## Data brief: net spin moments per atom of crystals of two elements

Below are net spin moments per atom of 8 crystals of two elements. None of the values is measured. They were computed in the unnamed plane-wave code with r2SCAN+rVV10. Structure relaxation used a different method: PBE. Mean atomic mass comes from the chemical formula, not from the calculations.

```
crystal,net moment per atom (μB),mean atomic mass (u)
TaCo2 (P6_3/mmc),1.0,99.6
Ni3Ru (R-3m),0.6,69.3
CoAs (Pnma),0.2,66.9
Co9Cu (Amm2),1.6,59.4
FeNi3 (Fm-3m),1.2,58.0
FeCo (Imma),2.3,57.4
CoSi (Pnma),0.2,43.5
V6O13 (C2/m),0.2,27.0
```

The net spin moment per atom and the mean atomic mass show no clear relation in this table.